## Crystals of space group C2/m that contain sulfur: formation energy and band gap

We run CP2K 2026.2 with optB88-vdW on 11 crystals of space group C2/m that contain sulfur and report their calculated formation energy and band gap in the table. The mean atomic mass does not come from the calculations but follows from the formula.

| crystal | formation energy (eV/atom) | band gap (eV) | mean atomic mass (u) |
|---|---|---|---|
| ZrHfS4 | -1.87 | 0.8 | 66 |
| Hf2SnS6 | -1.38 | 0.5 | 74 |
| ZrPtS4 | -1.12 | 0.5 | 69 |
| Nb2PdS6 | -1.02 | 0.0 | 54 |
| Cs2PdPt2S4 | -0.88 | 1.1 | 99 |
| TaPt2S6 | -0.75 | 0.0 | 85 |
| PdSiS3 | -0.68 | 1.0 | 46 |
| Cd3TeS2 | -0.57 | 0.0 | 88 |
| PtSnS4 | -0.55 | 0.6 | 74 |
| TiSn3Te4S4 | -0.51 | 0.0 | 87 |
| PdGeS3 | -0.50 | 1.0 | 55 |

The formation energy reaches its maximum for PdGeS3 (-0.50 eV/atom) and its minimum for ZrHfS4 (-1.87 eV/atom). Across the table, the formation energy gives no clear guide to the mean atomic mass.